This section reports mean nearest-neighbour distance, lattice thermal conductivity at 300 K and formation energy of 13 crystals of two elements, computed with PET-MAD-S 1.6+D3(BJ) in UPET.

```
crystal,structure,mean nearest-neighbour distance (Å),lattice thermal conductivity at 300 K (W/(m K)),formation energy (eV/atom)
BaF2,fluorite,2.6724,9.35,-4.26
HfS2,CdI2 type,2.5408,11.63,-1.90
Li2S,antifluorite,2.4369,17.63,-1.60
HfSe2,CdI2 type,2.6633,5.99,-1.55
CdCl2,R-3m,2.6391,2.64,-1.42
Na2Se,antifluorite,2.9037,5.88,-1.30
BeS,zinc blende,2.0971,176.52,-1.29
Li2Te,antifluorite,2.7803,10.93,-1.22
MgTe,rock salt,2.9524,6.82,-1.02
MoSe2,P6_3/mmc,2.5246,39.39,-0.75
SiC,R3m,1.8797,403.48,-0.36
InSb,zinc blende,2.8172,16.89,-0.21
AsP5,Cm,2.2420,19.16,0.04
```

A larger mean nearest-neighbour distance mostly goes with a lower lattice thermal conductivity at 300 K in this set. A counterexample is InSb against CdCl2: its mean nearest-neighbour distance is larger (2.8172 Å against 2.6391 Å), but its lattice thermal conductivity at 300 K of 16.89 W/(m K) is higher than the 2.64 W/(m K) of CdCl2. Of the crystals listed, SiC has the highest lattice thermal conductivity at 300 K, at 403.48 W/(m K), and CdCl2 the lowest, at 2.64 W/(m K).